We calculated the density of states near the Fermi level and work function for 10 films that contain copper and collected the results in the table below. The method was PBE, and the program was CP2K 2026.2. Before these calculations, the crystal structures had been relaxed with LDA.

| crystal | crystal structure | film | DOS within 0.2 eV of the Fermi level (states/eV per atom) | work function (eV) |
|---|---|---|---|---|
| CuPtSn2(10-10) | P-3m1 | 14.2 Å | 0.408 | 4.4 |
| CrCuSe2(11-20) | R3m | 3.6 Å | 0.411 | 4.6 |
| CuS2(001) | Pa-3 | 8.6 Å | 0.539 | 5.0 |
| Al2CoCu(010) | Cmmm | 14.0 Å | 0.703 | 4.4 |
| ZnCu3(11-20) | R-3m | 6.4 Å | 0.375 | 4.4 |
| CuO(101) | P4_2/mmc | 10.0 Å | 0.561 | 5.4 |
| Hf2Cu(110) | I4/mmm | 6.6 Å | 1.254 | 4.0 |
| CuAgF4(001) | P2_1/c | 8.0 Å | 0.441 | 6.5 |
| Cd3CuO4(110) | – | 14 Å, Cu at the surface | 0.304 | 5.5 |
| CuPt(110) | P4mm | 7.7 Å | 0.748 | 5.2 |

The highest density of states near the Fermi level in the table belonged to Hf2Cu(110), with 1.254 states/eV per atom, and the lowest to Cd3CuO4(110), with 0.304 states/eV per atom. In this set of crystals, the work function told us little about the density of states near the Fermi level. We saw no clear pattern between them.